I have now computed Poisson's ratio and heat capacity at 300 K for 13 crystals of space group Pa-3 with PET-OMAD-S, running UPET, and the results are collected in the following table. Mean atomic masses follow from the formulas alone. They are not output of the calculations.

| crystal | mean atomic mass (u) | Poisson's ratio | isobaric heat capacity at 300 K (J/(K·mol of atoms)) |
|---|---|---|---|
| PtBi2 | 204.3 | 0.359 | 24.9 |
| AuSb2 | 146.8 | 0.365 | 24.7 |
| RhTe2 | 119.4 | 0.310 | 24.3 |
| NiSe2 | 72.2 | 0.303 | 24.3 |
| PtSb2 | 146.2 | 0.293 | 24.2 |
| CoSe2 | 72.3 | 0.252 | 23.7 |
| PdAs2 | 85.4 | 0.300 | 23.6 |
| OsSe2 | 116.1 | 0.244 | 23.4 |
| RuSe2 | 86.3 | 0.216 | 23.2 |
| OsS2 | 84.8 | 0.237 | 21.2 |
| NiP2 | 40.2 | 0.283 | 21.2 |
| RuS2 | 55.1 | 0.218 | 21.1 |
| SiO2 | 20.0 | 0.226 | 14.6 |

As far as I can see, the Poisson's ratio tends to follow the heat capacity at 300 K: where the heat capacity at 300 K is higher, the Poisson's ratio is usually higher too. I note an exception in OsSe2 compared with NiP2: its heat capacity at 300 K is higher (23.4 J/(K·mol of atoms) versus 21.2 J/(K·mol of atoms)), while its Poisson's ratio is lower (0.244 versus 0.283).

The heat capacity at 300 K of PdAs2, 23.6 J/(K·mol of atoms), is close to that of RuSe2, 23.2 J/(K·mol of atoms). The Poisson's ratio is not, since I get 0.300 and 0.216. PtBi2 comes out with the highest heat capacity at 300 K in the table, 24.9 J/(K·mol of atoms), while the lowest heat capacity at 300 K, 14.6 J/(K·mol of atoms), belongs to SiO2.